# Calculated minimum optical phonon frequency, mean nearest-neighbour distance and band gap for crystals that contain nitrogen

For 8 crystals that contain nitrogen, we calculated the minimum optical phonon frequency, mean nearest-neighbour distance and band gap with PBEsol in VASP 6.6.1, and the results are listed in the table.

| crystal | structure | min. optical phonon at Γ (cm⁻¹) | mean nearest-neighbour distance (Å) | band gap (eV) |
|---|---|---|---|---|
| Ga3AlN4 | I-42m | 201.6 | 1.91 | 2.296 |
| HfSi3Ge2N8 | C2 | 106.8 | 1.77 | 1.950 |
| Sc4GaN5 | I4/m | 100.0 | 2.20 | 0.482 |
| YScAlN3 | P3m1 | 146.6 | 2.21 | 0.224 |
| ScAlN2 | P-3m1 | 125.2 | 2.13 | 0.209 |
| Pb3PN | Pm-3m | -220.5 | 2.65 | 0.000 |
| Zr2HfN3 | P-3m1 | 125.6 | 2.25 | 0.000 |
| Nb4N | Pm-3m | 138.1 | 2.30 | 0.000 |

Here mean nearest-neighbour distance and band gap tend to go in opposite directions: where the mean nearest-neighbour distance is larger, the band gap is mostly smaller. Ga3AlN4 and HfSi3Ge2N8 run against this: Ga3AlN4 has the larger mean nearest-neighbour distance (1.91 Å against 1.77 Å), yet its band gap is larger (2.296 eV against 1.950 eV).

In the table of phonon frequencies, a negative value stands for an imaginary frequency. An imaginary frequency tells us that the structure is not stable in this form.